**Crystals of space group I-4m2: maximum zone-centre phonon frequency without LO shift, minimum optical phonon frequency and formation energy**

We calculated the maximum zone-centre phonon frequency without LO shift, minimum optical phonon frequency and formation energy of 11 crystals of space group I-4m2 with PBEsol. The calculations were run in VASP. The results are in the table.

```
crystal     max. phonon at Γ, no LO shift (cm⁻¹)  min. optical phonon at Γ (cm⁻¹)  formation energy (eV/atom)
Si2GeC3                                   845.92                              234                     -0.0534
TaAlO4                                    731.98                              173                     -2.9638
NbAlO4                                    698.99                              171                     -2.8712
InB2AsP2                                  667.15                               84                      0.0390
ZrHfSi2Se8                                462.60                              -42                     -0.7460
In5As4P                                   299.32                               43                     -0.1874
Al2InBi3                                  292.30                               28                      0.0978
MgHg4Se5                                  280.34                               19                     -0.3954
Cu2AgRu                                   240.48                              140                      0.4606
SrNiAgAs2                                 220.70                               37                     -0.4916
Hg3Te2S                                   211.14                               15                     -0.1270
```

Si2GeC3 has the highest maximum zone-centre phonon frequency without LO shift in the table, at 845.92 cm⁻¹. Hg3Te2S has the lowest maximum zone-centre phonon frequency without LO shift, at 211.14 cm⁻¹. In most cases, a higher minimum optical phonon frequency goes with a higher maximum zone-centre phonon frequency without LO shift. There may be exceptions. Compare Cu2AgRu with ZrHfSi2Se8. The minimum optical phonon frequency is higher for Cu2AgRu (140 cm⁻¹) than for ZrHfSi2Se8 (-42 cm⁻¹). But the maximum zone-centre phonon frequency without LO shift of Cu2AgRu (240.48 cm⁻¹) is lower than that of ZrHfSi2Se8 (462.60 cm⁻¹). In the table, a negative phonon frequency stands for an imaginary frequency. An imaginary frequency means that the structure is not stable in this form. These results say nothing about whether the crystals can be made. Some of them exist only on paper.